# Density and lattice parameter a of crystals of space group Fm-3m

The table lists the density and lattice parameter a of 8 crystals of space group Fm-3m, calculated with PBEsol+D3(BJ)+ATM in GPAW.

```
crystal,density (g/cm³),a (Å)
Mn3Si,7.5,5.549
Ti3Ta,8.4,6.359
Ti3Si,4.9,6.136
Ti3Sn,6.6,6.425
Ti3Al,4.6,6.289
Ta3Ru,16.7,6.345
Fe3Ge,9.0,5.619
AlCu3,7.7,5.722
```

Sorted by density, the crystals show no systematic order in lattice parameter a. Among the 4 crystals that contain titanium, the lattice parameter a averages 6.302 Å, and among the others it averages 5.809 Å.